### Point defects in crystals that contain germanium: outward shift of the neighbours, maximum shift of a host atom and defect formation energy

Set out below are the outward shift of the neighbours, maximum shift of a host atom and defect formation energy of 13 point defects in crystals that contain germanium. Every value was calculated with UPET, using PET-MAD-S 1.6.

\begin{tabular}{lrrrrr}
\hline
crystal & crystal structure & defect & mean outward shift of neighbours (Å) & max. shift of a host atom (Å) & defect formation energy (eV) \\
\hline
WMoSi2Ge2 & Cm & W-on-Mo antisite, cell of 36 atoms & 0.00 & 0.0 & 0.6 \\
Si4GeC3 & P-43m & Si-on-Ge antisite, cell of 32 atoms & -0.02 & 0.0 & -0.2 \\
Si2GeSnC2 & P3m1 & Ge-on-Si antisite (next to 4 C), cell of 24 atoms & 0.07 & 0.1 & 0.7 \\
SiGe3O8 & C2/m & Si-on-Ge antisite (site 2 of 2), cell of 36 atoms & -0.07 & 0.1 & -3.0 \\
SnGeSiC & P6\_3mc & Si-on-Sn antisite, cell of 32 atoms & -0.20 & 0.2 & 0.1 \\
Si2GeC & Pmn2\_1 & Ge-on-C antisite, cell of 32 atoms & 0.32 & 0.3 & 0.5 \\
GeSn2Te2Se & P3m1 & Sn vacancy (next to 6 Te), cell of 23 atoms & -0.01 & 0.4 & 0.6 \\
Si7GeSn2 & Imm2 & Si vacancy (site 3 of 7), cell of 29 atoms & -0.36 & 0.4 & 1.7 \\
Si3Ge5 & Cm & Ge vacancy (site 4 of 5), cell of 31 atoms & -0.36 & 0.5 & 3.3 \\
Si4GeSn3 & P-43m & Sn vacancy, cell of 31 atoms & -0.47 & 0.5 & 3.4 \\
Si2Ge5Sn & P3m1 & Sn vacancy, cell of 31 atoms & -0.45 & 0.5 & 1.9 \\
Si3Ge4 & R3m & Si vacancy (site 5 of 6), cell of 41 atoms & -0.49 & 1.3 & 2.9 \\
Si2Ge3Sn & P3m1 & Ge vacancy (next to 4 Si), cell of 23 atoms & -0.60 & 2.0 & 2.9 \\
\hline
\end{tabular}

The defect formation energy ranges from -3.0 eV for the Si-on-Ge antisite in SiGe3O8 to 3.4 eV for the Sn vacancy in Si4GeSn3. In most cases, the crystal with the higher defect formation energy of a given pair is also the one with the larger maximum shift of a host atom. Compare the W-on-Mo antisite in WMoSi2Ge2 with the Si-on-Sn antisite in SnGeSiC: the defect formation energy is higher for the W-on-Mo antisite in WMoSi2Ge2 (0.6 eV, against 0.1 eV), whereas the maximum shift of a host atom is smaller (0.0 Å, against 0.2 Å).